Table of elastic constant C12, minimum optical phonon frequency, elastic constant C11 and Young's modulus for crystals that contain aluminium

We calculated the elastic constant C12, minimum optical phonon frequency, elastic constant C11 and Young's modulus of 14 crystals that contain aluminium with LDA in SIESTA 5.4.2. The results are collected in the table.

| crystal | structure | C12 (GPa) | min. optical phonon at Γ (cm⁻¹) | C11 (GPa) | Young's modulus (GPa) |
|---|---|---|---|---|---|
| Al2NiRh | P4/mmm | 157 | 159 | 297.10 | 249.80 |
| Al2NiRu | P4/mmm | 150 | 174 | 331.94 | 295.72 |
| Al2Co | antifluorite | 89 | 287 | 216.46 | 145.66 |
| LiAl2AgSe4 | I-4 | 43 | 43 | 69.23 | 47.11 |
| AlCd2AgSe4 | I-42m | 59 | 26 | 78.34 | 43.59 |
| Al4TeSe2S | R3m | 25 | 22 | 93.98 | 47.70 |
| AlInO3 | R3m | 161 | 186 | 314.58 | 242.17 |
| AlIn2As3 | P-3m1 | 56 | 50 | 114.81 | 73.26 |
| AlAuTe2 | I-42d | 55 | 16 | 79.08 | 50.24 |
| Al2CuAsS2 | I-4m2 | 43 | 75 | 152.82 | 96.22 |
| AlGaSe3 | R-3 | 63 | 65 | 135.08 | 79.67 |
| LiAlGe | half-Heusler | 32 | 306 | 130.38 | 131.41 |
| AlRu2W | Heusler | 284 | 146 | 317.79 | 169.37 |
| AlGaSe3 | R32 | 63 | 74 | 133.74 | 89.29 |

LiAlGe shows the highest minimum optical phonon frequency in the table, 306 cm⁻¹, while AlAuTe2 shows the lowest, 16 cm⁻¹. As a tendency, the Young's modulus is higher for the crystals with a higher minimum optical phonon frequency.

The tendency fails for LiAlGe and Al2NiRh. Although LiAlGe has the higher minimum optical phonon frequency, 306 cm⁻¹ against 159 cm⁻¹, its Young's modulus of 131.41 GPa is lower than the 249.80 GPa of Al2NiRh. Crystals that contain selenium, 5 in this table, reach a mean minimum optical phonon frequency of 46 cm⁻¹. The remaining crystals have a mean of 155 cm⁻¹. These calculations do not show whether all of these crystals can be made, and some exist only on paper.